**Crystals that contain sulfur: Fermi velocities from calculation**

For 6 crystals that contain sulfur, the Fermi velocities were computed with PBEsol in ABINIT 10.8.3, and the results appear in the table. The calculations started from structures that had already been relaxed with PBE. No calculation was needed for the mean atomic mass, which followed from each formula.

\begin{tabular}{lrr}
\hline
crystal & mean Fermi velocity (×10⁵ m/s) & mean atomic mass (u) \\
\hline
LuS (rock salt) & 9.2 & 104 \\
CuBiS2 (P4/mmm) & 3.3 & 84 \\
CdCuS2 (P-4m2) & 3.0 & 60 \\
MgCuS2 (P-4m2) & 2.5 & 38 \\
ZnCuS2 (P-4m2) & 3.3 & 48 \\
ZnSnS2 (P4/mmm) & 6.6 & 62 \\
\hline
\end{tabular}

Broadly, the crystals with the higher Fermi velocities were also those with the higher mean atomic masses. The tendency did not hold for ZnCuS2 and CdCuS2. Although ZnCuS2 had the higher Fermi velocity, 3.3 ×10⁵ m/s against 3.0 ×10⁵ m/s, its mean atomic mass was lower (48 u against 60 u). The highest Fermi velocity belonged to LuS (9.2 ×10⁵ m/s), the lowest to MgCuS2 (2.5 ×10⁵ m/s).